# Computed values of effective electron mass and effective hole mass in crystals that contain aluminium

The workflow computed effective electron mass and effective hole mass for 11 crystals that contain aluminium. It used PBE as the method and FLEUR MaX-R8.1 as the program. The results are collected in the following table. Before these calculations, the structures had been relaxed with PBEsol. The column for mean atomic mass does not come from the calculations. It is derived from the formula of each crystal.

```
crystal     structure  electron mass (mₑ)  mean atomic mass (u)  hole mass (mₑ)
InAlSb2           R3m                0.04                 96.33             0.1
BaTaAlPbO6      F-43m                0.44                 64.85             0.9
AlBSbAs           R3m                0.33                 58.62             0.2
Lu2AlGaO6          R3                0.38                 54.26             1.9
Al2GaInS6          R3                0.16                 43.09             0.7
AlGaIn2O6          R3                0.23                 42.23             1.9
Y2ScAlN4        P-42m                0.35                 38.22             1.3
YAlN2             R3m                0.25                 35.98             2.3
Sc2Al2InN5       R-3m                0.42                 32.87             0.6
CsKNaAlH6       F-43m                0.39                 22.80             1.0
AlB2PN2         I-4m2                0.35                 17.93             0.4
```

- Knowing the effective hole mass of a crystal in this table says little about its mean atomic mass.
- The 3 crystals that contain oxygen have a mean effective hole mass of 1.6 mₑ. The other crystals have a mean effective hole mass of 0.8 mₑ.
- For YAlN2, the effective hole mass is 2.3 mₑ. No other crystal in the table reaches this value. At the other end, InAlSb2 has the smallest effective hole mass, 0.1 mₑ.

These calculations do not show whether all of the crystals can be made. Some of them exist only on paper.